# Density of states near the Fermi level, work function, surface energy and mean nearest-neighbour distance across films that contain silicon

For each of 13 films that contain silicon, the table shows the density of states near the Fermi level, work function, surface energy and mean nearest-neighbour distance. These are calculated values (r2SCAN, the unnamed code).

```
crystal          crystal structure    film  DOS within 0.2 eV of the Fermi level (states/eV per atom)  work function (eV)  surface energy (J/m²)  mean nearest-neighbour distance (Å)
ThOs2Si2(100)               I4/mmm   4.2 Å                                                      0.811                 4.7                  2.419                               2.4798
Rh2SiGe(010)                Pmc2_1  12.9 Å                                                      0.306                 4.5                  2.266                               2.3646
NiPtSi2(010)                Pmc2_1  17.2 Å                                                      0.408                 4.7                  2.189                               2.3149
TiSi(010)                     Pnma   5.4 Å                                                      0.481                 4.1                  1.988                               2.4395
NbSiAs(100)                 P4/nmm   8.7 Å                                                      0.424                 4.5                  1.976                               2.5738
Zr3Si(110)                  P4_2/n   7.7 Å                                                      0.922                 3.4                  1.834                               2.7645
TiTaSi2Ge2(100)                 C2  10.6 Å                                                      0.453                 4.3                  1.788                               2.5614
RuSi(110)                CsCl type   6.1 Å                                                      0.458                 4.9                  1.781                               2.4854
TiSiGe(001)                   C2/c   4.4 Å                                                      0.595                 3.8                  1.625                               2.5038
TiNiSi4(11-20)                R-3m   3.6 Å                                                      0.419                 4.3                  1.552                               2.2947
NiPdSiGe(100)               Pmn2_1   6.7 Å                                                      0.398                 4.6                  1.413                               2.3130
ThCoSi3(100)                  I4mm  10.3 Å                                                      0.382                 4.0                  1.402                               2.4018
LaSi(010)                     Pnma   7.9 Å                                                      0.609                 2.8                  0.871                               2.7572
```

Ordering the crystals by rising density of states near the Fermi level puts them roughly in order of rising mean nearest-neighbour distance too. ThOs2Si2(100) and NbSiAs(100) go against this. ThOs2Si2(100) has the higher density of states near the Fermi level (0.811 states/eV per atom against 0.424 states/eV per atom), yet its mean nearest-neighbour distance is smaller (2.4798 Å against 2.5738 Å). Here is a further case. Rh2SiGe(010) has a density of states near the Fermi level of 0.306 states/eV per atom and a mean nearest-neighbour distance of 2.3646 Å. TiNiSi4(11-20) has a higher density of states near the Fermi level of 0.419 states/eV per atom, yet its mean nearest-neighbour distance is smaller, at 2.2947 Å. By density of states near the Fermi level, Zr3Si(110) comes out on top with 0.922 states/eV per atom and Rh2SiGe(010) at the bottom with 0.306 states/eV per atom.